**Point defects in crystals that contain germanium: gap between filled and empty levels and maximum atomic spin moment**

The table below lists the gap between filled and empty levels and maximum atomic spin moment of 6 point defects in crystals that contain germanium, calculated at the PBE level with GPAW 26.7.0.

| crystal | crystal structure | defect | gap between filled and empty levels (eV) | max. spin moment of an atom (μB) |
|---|---|---|---|---|
| Si2GeN4 | I-42d | O-doped, cell of 28 atoms | 0.12 | 0.223 |
| Ge2SnN4 | Cc | Al-doped, cell of 28 atoms | 0.00 | 0.052 |
| Si3Ge3N8 | Pm | 6.25% C | 0.43 | 0.228 |
| ZnGeO3 | R-3 | Al-doped, cell of 40 atoms | 0.00 | 0.051 |
| Ti3GeO8 | P2/m | Ti vacancy (site 2 of 2), cell of 47 atoms | 0.00 | 0.002 |
| BaHgGeSe4 | Ama2 | B-doped, cell of 28 atoms | 0.10 | 0.190 |

Splitting the table, the 3 crystals that contain nitrogen give a mean gap between filled and empty levels of 0.18 eV and the others 0.03 eV. The data suggest that the gap between filled and empty levels is generally larger for crystals with a larger maximum atomic spin moment.